# Crystals that contain tin: density, density of states near the Fermi level and volume per atom

Calculated density, density of states near the Fermi level and volume per atom are given for 7 crystals that contain tin. The calculations used r2SCAN and were run in VASP. The column of mean atomic mass is included for reference and is determined by composition alone. The results say nothing about whether every crystal listed can be produced. Some of them exist only on paper.

```
crystal     structure  density (g/cm³)  mean atomic mass (u)  DOS within 0.2 eV of the Fermi level (states/eV per atom)  volume per atom (Å³)
Si2GeSnN4         I-4             4.97                 37.94                                                        0.1                 12.68
SnCN2        P6_3/mmc             4.01                 39.68                                                        0.0                 16.42
Si5Ge2SnC2        R3m             4.06                 42.84                                                        0.2                 17.54
Si2Ge2SnC       I-4m2             4.82                 55.36                                                        0.2                 19.08
TiSnSe4          Cmmm             5.31                 80.41                                                        0.2                 25.16
MoSnTe4          P2/m             6.69                120.84                                                        0.6                 30.01
AgAuSn8          C222             8.13                125.45                                                        0.4                 25.63
```

Crystals with a larger volume per atom tend to have a higher mean atomic mass as well, though not in every case. The tendency does not hold for MoSnTe4 compared with AgAuSn8. With a larger volume per atom (30.01 Å³, against 25.63 Å³ for AgAuSn8), MoSnTe4 has a lower mean atomic mass, 120.84 u against 125.45 u. The volume per atom ranges from 12.68 Å³ for Si2GeSnN4 to 30.01 Å³ for MoSnTe4.